### Calculated distance to the site's neighbours and change in volume per atom for phosphorus-doped crystals that contain oxygen

For 15 phosphorus-doped crystals that contain oxygen, distance to the site's neighbours and change in volume per atom were calculated with SevenNet-0, using SevenNet 0.13.0. The table gives the results.

```
crystal    crystal structure                                                                defect  mean distance to neighbours (Å)  change in volume (%)
MgZnO2                  C2/m                                             P-doped, cell of 32 atoms                             2.35                 4.819
LiAlO2                  R-3m  P-doped, −0.75% biaxial strain in the (0001) plane, cell of 28 atoms                             2.25                 6.612
HfTiSi2O8              I-4m2                                             P-doped, cell of 36 atoms                             2.13                 3.596
CaCo4O8                 R-3m                                             P-doped, cell of 26 atoms                             2.24                −1.517
BaZrO3      cubic perovskite                                             P-doped, cell of 40 atoms                             2.41                 3.060
SrWO4                 I4_1/a                                             P-doped, cell of 24 atoms                             2.19                 4.768
GeO2                P4_2/mnm                                             P-doped, cell of 24 atoms                             2.17                 8.026
ZnO                 wurtzite                                             P-doped, cell of 36 atoms                             2.28                 3.112
Hf6O                   P-31c                                             P-doped, cell of 42 atoms                             2.56                 1.267
V2Cd2O7                 C2/m                                             P-doped, cell of 33 atoms                             2.26                 1.712
CoPtO2                  R-3m                                             P-doped, cell of 28 atoms                             2.16                 3.790
Mg5ZnO6                 C2/m                                             P-doped, cell of 24 atoms                             2.35                 7.339
Y2TaNbO8                  C2                                             P-doped, cell of 24 atoms                             2.33                 6.706
Mg3Nb6O11              P-3m1                                             P-doped, cell of 40 atoms                             2.40                 1.662
SrHfO3                I4/mcm                                             P-doped, cell of 30 atoms                             2.46                 4.537
```

No clear link between distance to the site's neighbours and change in volume per atom appears here.